Below, 17 films with (10-10) faces are compared by their surface energy and work function, each calculated with PBEsol as implemented in CP2K.

```
crystal	crystal structure	film	surface energy (J/m²)	work function (eV)
InCuO2(10-10)	R-3m	4.8 Å	1.4	5.4
VP(10-10)	NiAs type	5.3 Å	1.9	5.1
WN(10-10)	wurtzite	10.0 Å	1.4	5.1
CoPd(10-10)	NiAs type	4.6 Å	1.9	5.0
PdPtSi(10-10)	P-62m	11.1 Å	2.0	4.9
FePd(10-10)	NiAs type	4.6 Å	1.8	4.8
RhB(10-10)	NiAs type	11.6 Å	2.8	4.5
NbW2(10-10)	P-3m1	15.6 Å	3.7	4.3
FeGe(10-10)	P6/mmm	7.1 Å	1.6	4.2
Ti2NbAl3(10-10)	P-3m1	11.7 Å	2.1	4.2
RhPb(10-10)	P6/mmm	6.5 Å	1.2	4.1
HfTi2N3(10-10)	P-3m1	7.9 Å	3.0	4.1
Bi2Se(10-10)	P-3m1	7.2 Å	0.5	4.1
Hf2S(10-10)	P6_3/mmc	5.8 Å	2.3	4.0
Hf2TaC3(10-10)	P-3m1	8.3 Å	4.0	3.9
LiCd(10-10)	R-3m	5.2 Å	0.7	3.6
Sr(10-10)	hcp	10.8 Å	0.4	2.5
```

Among these crystals, Hf2TaC3(10-10) has the highest surface energy at 4.0 J/m², while Sr(10-10) has the lowest at 0.4 J/m². We find no consistent pattern linking the work function to the surface energy in this table. Splitting the table helps here: the 3 crystals that contain hafnium average 3.1 J/m² in surface energy, the remaining ones 1.7 J/m².